# Calculated band gap on the k-point mesh and net spin moment per atom for crystals that contain rhodium

The table below gives the band gap on the k-point mesh and net spin moment per atom of 9 crystals that contain rhodium, calculated with r2SCAN in VASP 6.6.1. The structures used here had already been relaxed with another method, PBE+U. A gap below 0.1 eV counts as zero. The mean atomic mass in the table is not a calculated result. It follows directly from the chemical formula.

| crystal | structure | mean atomic mass (u) | gap on the k-point mesh (eV) | net moment per atom (μB) |
|---|---|---|---|---|
| Ca3CrRhO6 | R-3c | 33.7 | 1.93 | 0.000 |
| Sr3CrRhO6 | R-3c | 46.7 | 1.90 | 0.000 |
| Ba3CrRhO6 | R-3c | 60.3 | 1.90 | 0.000 |
| Mg3VRhO6 | R-3c | 29.3 | 0.57 | 0.182 |
| NiAgRhF6 | P4_2nm | 42.6 | 1.04 | 0.222 |
| TlCoRhF6 | P4_2nm | 53.4 | 1.26 | 0.333 |
| CoRhPb3O6 | C2/c | 79.9 | 0.00 | 0.364 |
| Zn4FeRhO7 | P6_3/mmc | 40.9 | 0.00 | 0.385 |
| CoRhF5 | C2/c | 36.7 | 0.98 | 0.429 |

As a rule, the crystals with a larger band gap on the k-point mesh have a smaller net spin moment per atom, though the rule is not strict. The tendency does not hold everywhere. Take TlCoRhF6 and Mg3VRhO6: TlCoRhF6 has the larger band gap on the k-point mesh, 1.26 eV against 0.57 eV, but its net spin moment per atom of 0.333 μB is larger than the 0.182 μB of Mg3VRhO6. It helps to group the crystals. Those that contain chromium, 3 in all, have a mean net spin moment per atom of 0.000 μB, while the others come to 0.319 μB.